Calculated elastic constant C11, elastic constant C44 and heat capacity at 300 K for crystals of three elements

This table holds elastic constant C11, elastic constant C44 and heat capacity at 300 K of 18 crystals of three elements. Each value is a PBEsol result from VASP.

| crystal | structure | C11 (GPa) | C44 (GPa) | isobaric heat capacity at 300 K (J/(K·mol of atoms)) |
|---|---|---|---|---|
| In3BP4 | P-43m | 119 | 53 | 21.5 |
| Ba2SbCl | R-3m | 48 | 18 | 25.5 |
| SrSn2As2 | R-3m | 99 | 44 | 24.6 |
| Li2AgAu | Heusler | 64 | 42 | 23.4 |
| Cu2HgI4 | P-42m | 33 | 13 | 24.7 |
| NbAlFe2 | Heusler | 415 | 133 | 22.1 |
| TiBeSi | P6_3/mmc | 316 | 129 | 19.4 |
| Sc3HfB8 | P6/mmm | 547 | 216 | 16.2 |
| YAgSb2 | P4/nmm | 129 | 39 | 25.1 |
| TiAlCu2 | Heusler | 186 | 109 | 23.6 |
| YCuAs2 | P4/nmm | 187 | 56 | 24.5 |
| NaTiS2 | R-3m | 136 | 41 | 23.5 |
| In2SbAs | R3m | 82 | 20 | 24.1 |
| HfTeS | F-43m | 62 | 21 | 23.8 |
| AlGa2P3 | P3m1 | 162 | 44 | 21.5 |
| HfZnAu2 | Heusler | 168 | 49 | 25.3 |
| Ti4C3N | Pm-3m | 580 | 194 | 17.5 |
| HfNi2Si2 | I4/mmm | 269 | 100 | 22.3 |

Elastic constant C44 and heat capacity at 300 K tend to move in opposite directions. A higher elastic constant C44 usually comes with a lower heat capacity at 300 K. Against the trend, HfZnAu2 has a higher elastic constant C44 than HfTeS, 49 GPa against 21 GPa, and a heat capacity at 300 K that is higher, 25.3 J/(K·mol of atoms) against 23.8 J/(K·mol of atoms).